For 8 single layers that contain sulfur, the mean nearest-neighbour distance, maximum atomic spin moment and density of states near the Fermi level given here were computed at the PBE level using VASP.

| crystal | mean nearest-neighbour distance (Å) | max. spin moment of an atom (μB) | DOS within 0.2 eV of the Fermi level (states/eV per atom) |
|---|---|---|---|
| Fe2SeS2 | 2.155 | 0.8 | 1.08 |
| ZrTaMoS6 | 2.481 | 1.1 | 0.54 |
| Hf2VS6 | 2.463 | 1.0 | 0.49 |
| TiNbS4 | 2.464 | 0.4 | 0.46 |
| HfVSe3S | 2.510 | 1.3 | 0.45 |
| V2TeSeS2 | 2.437 | 0.8 | 0.43 |
| VSnS4 | 2.425 | 0.8 | 0.42 |
| VSn2S6 | 2.477 | 1.0 | 0.35 |

Among the crystals listed, Fe2SeS2 has the highest density of states near the Fermi level, at 1.08 states/eV per atom, while VSn2S6 has the lowest, at 0.35 states/eV per atom. The density of states near the Fermi level and the mean nearest-neighbour distance appear to be unrelated for the crystals considered here. Splitting the table by whether the crystals contain vanadium gives mean densities of states near the Fermi level of 0.43 states/eV per atom for those 5 and 0.69 states/eV per atom for the rest.